Table of bulk modulus, band gap and mean nearest-neighbour distance for crystals that contain barium

We calculated the bulk modulus, band gap and mean nearest-neighbour distance of 14 crystals that contain barium with PBEsol, using GPAW 26.7.0, and list them in the following table. With PBEsol, calculated band gaps usually fall short of measurement.

```json
[
  {"crystal": "BaBi3 (Cu3Au type)", "bulk modulus (GPa)": 46.0, "band gap (eV)": 0.000, "mean nearest-neighbour distance (Å)": 3.58},
  {"crystal": "BaPt2 (cubic Laves)", "bulk modulus (GPa)": 122.1, "band gap (eV)": 0.000, "mean nearest-neighbour distance (Å)": 2.96},
  {"crystal": "BaGa2 (P6/mmm)", "bulk modulus (GPa)": 42.5, "band gap (eV)": 0.000, "mean nearest-neighbour distance (Å)": 2.89},
  {"crystal": "BaSrAlGa3 (P3m1)", "bulk modulus (GPa)": 42.3, "band gap (eV)": 0.000, "mean nearest-neighbour distance (Å)": 2.86},
  {"crystal": "CsBa3 (Fm-3m)", "bulk modulus (GPa)": 6.3, "band gap (eV)": 0.000, "mean nearest-neighbour distance (Å)": 4.39},
  {"crystal": "BaB6 (Pm-3m)", "bulk modulus (GPa)": 151.1, "band gap (eV)": 0.000, "mean nearest-neighbour distance (Å)": 1.94},
  {"crystal": "Ba3SnO (Pm-3m)", "bulk modulus (GPa)": 41.1, "band gap (eV)": 0.000, "mean nearest-neighbour distance (Å)": 2.93},
  {"crystal": "BaAg2S2 (P-3m1)", "bulk modulus (GPa)": 62.3, "band gap (eV)": 0.790, "mean nearest-neighbour distance (Å)": 2.71},
  {"crystal": "Ba2NiWO6 (Fm-3m)", "bulk modulus (GPa)": 147.5, "band gap (eV)": 0.957, "mean nearest-neighbour distance (Å)": 2.13},
  {"crystal": "Ba3GeSe4 (P4/mmm)", "bulk modulus (GPa)": 42.5, "band gap (eV)": 1.173, "mean nearest-neighbour distance (Å)": 3.05},
  {"crystal": "BaLi2S2 (P-3m1)", "bulk modulus (GPa)": 41.7, "band gap (eV)": 2.628, "mean nearest-neighbour distance (Å)": 2.57},
  {"crystal": "K2BaS2 (P-3m1)", "bulk modulus (GPa)": 28.4, "band gap (eV)": 2.689, "mean nearest-neighbour distance (Å)": 3.07},
  {"crystal": "BaSiO3 (Amm2)", "bulk modulus (GPa)": 95.3, "band gap (eV)": 3.031, "mean nearest-neighbour distance (Å)": 1.87},
  {"crystal": "BaHf2PbO6 (Pmm2)", "bulk modulus (GPa)": 158.6, "band gap (eV)": 3.481, "mean nearest-neighbour distance (Å)": 2.19}
]
```

A higher bulk modulus mostly goes with a smaller mean nearest-neighbour distance, though not in every case. Compared with BaLi2S2, BaPt2 has a higher bulk modulus (122.1 GPa versus 41.7 GPa) and yet a larger mean nearest-neighbour distance (2.96 Å versus 2.57 Å). BaHf2PbO6 has the highest bulk modulus (158.6 GPa) and CsBa3 the lowest bulk modulus (6.3 GPa).